## Densities of states near the Fermi level of crystals of four elements

I calculated the densities of states near the Fermi level of 7 crystals of four elements with optB88-vdW in VASP, and the table below lists the results. I used structures relaxed with r2SCAN as input for these calculations. The mean atomic mass is determined by the formula and is not a computed result.

```json
[
  {"crystal": "TiTaVN3", "structure": "P-6", "mean atomic mass (u)": 54, "DOS within 0.2 eV of the Fermi level (states/eV per atom)": 0.264},
  {"crystal": "Al4Co2RhRu", "structure": "I4/mmm", "mean atomic mass (u)": 54, "DOS within 0.2 eV of the Fermi level (states/eV per atom)": 0.281},
  {"crystal": "ZrTaVN3", "structure": "P-6", "mean atomic mass (u)": 61, "DOS within 0.2 eV of the Fermi level (states/eV per atom)": 0.403},
  {"crystal": "Zr2TiTaSi4", "structure": "Pmm2", "mean atomic mass (u)": 65, "DOS within 0.2 eV of the Fermi level (states/eV per atom)": 0.460},
  {"crystal": "Zr2TiWSi4", "structure": "Pmm2", "mean atomic mass (u)": 66, "DOS within 0.2 eV of the Fermi level (states/eV per atom)": 0.447},
  {"crystal": "HfTaVN3", "structure": "P-6", "mean atomic mass (u)": 75, "DOS within 0.2 eV of the Fermi level (states/eV per atom)": 0.355},
  {"crystal": "Ta2NbWSi4", "structure": "Pmm2", "mean atomic mass (u)": 94, "DOS within 0.2 eV of the Fermi level (states/eV per atom)": 0.486}
]
```

There is a tendency for the density of states near the Fermi level to be higher in crystals whose mean atomic mass is higher, but it does not hold for every pair. An exception I find is HfTaVN3, whose mean atomic mass (75 u) is higher than that of Zr2TiTaSi4 (65 u) while its density of states near the Fermi level (0.355 states/eV per atom) is lower than that of Zr2TiTaSi4 (0.460 states/eV per atom).

In this set the density of states near the Fermi level is lowest for TiTaVN3 (0.264 states/eV per atom) and highest for Ta2NbWSi4 (0.486 states/eV per atom). Along TiTaVN3 0.264 states/eV per atom, ZrTaVN3 0.403 states/eV per atom, HfTaVN3 0.355 states/eV per atom I see no steady trend in the density of states near the Fermi level. Mean density of states near the Fermi level: 0.464 states/eV per atom over the 3 crystals that contain silicon, 0.326 states/eV per atom over the rest.